For 8 single layers, the ionisation energy and mean nearest-neighbour distance were calculated with PBE, using GPAW. The results are given in the table below.

```
crystal        ionisation energy (eV)  mean nearest-neighbour distance (Å)
CrBr3                            6.30                                2.520
ZrHf2S6                          6.44                                2.559
Zr2SnS6                          6.66                                2.583
HfSeS                            5.81                                2.601
Sn4TeSeS2                        4.14                                2.691
Bi2Sb2SeS5                       6.06                                2.762
Bi2Sb2Te2SeS3                    5.35                                2.798
Bi4Sb2Te3Se6                     5.71                                2.897
```

At the upper end of the mean nearest-neighbour distance values is Bi4Sb2Te3Se6, with 2.897 Å. At the lower end is CrBr3, with 2.520 Å. The ionisation energy and the mean nearest-neighbour distance mostly move in opposite directions. A crystal with a higher ionisation energy usually has a smaller mean nearest-neighbour distance. Compare Zr2SnS6 and CrBr3: the ionisation energy is higher for Zr2SnS6 (6.66 eV as opposed to 6.30 eV), yet the mean nearest-neighbour distance of Zr2SnS6 is larger, at 2.583 Å against 2.520 Å. In the comparison of Bi4Sb2Te3Se6 with Sn4TeSeS2, the tendency is broken as well. The ionisation energy is 5.71 eV for Bi4Sb2Te3Se6 and 4.14 eV for Sn4TeSeS2, so Bi4Sb2Te3Se6 has the higher ionisation energy. The mean nearest-neighbour distance of Bi4Sb2Te3Se6 is still larger, with 2.897 Å against 2.691 Å.